### Calculated band gap, mean nearest-neighbour distance and density of crystals of three elements

The table below lists the band gap, mean nearest-neighbour distance and density of 8 crystals of three elements, all calculated with LDA in CP2K 2026.2.

```
crystal   structure  band gap (eV)  mean nearest-neighbour distance (Å)  density (g/cm³)
ScBiTe3         R3m           0.40                                 2.92              6.9
CaMnSn       P4/nmm           0.00                                 2.86              5.1
AlB2Sb3        Cmcm           0.00                                 2.31              5.7
CoNiP2         Pmma           0.00                                 2.26              6.4
Sc2GaN3        P3m1           2.58                                 2.01              4.3
Ge2Sn3C3       Cmm2           0.00                                 1.97              6.3
Ca3SO6       P2_1/m           3.52                                 1.85              3.2
B3SbO6           C2           3.66                                 1.43              3.9
```

The highest density in the table belongs to ScBiTe3 (6.9 g/cm³), the lowest to Ca3SO6 (3.2 g/cm³). On the whole, the mean nearest-neighbour distance is larger where the density is higher. This is a tendency, not a strict law. One departure from the rule is found in CoNiP2, whose density of 6.4 g/cm³ is higher than the 5.1 g/cm³ of CaMnSn, while its mean nearest-neighbour distance of 2.26 Å is smaller than the 2.86 Å of CaMnSn. Measured band gaps are usually larger than those obtained with LDA. The densities here are likely slightly too high, since LDA usually gives volumes slightly smaller than measured.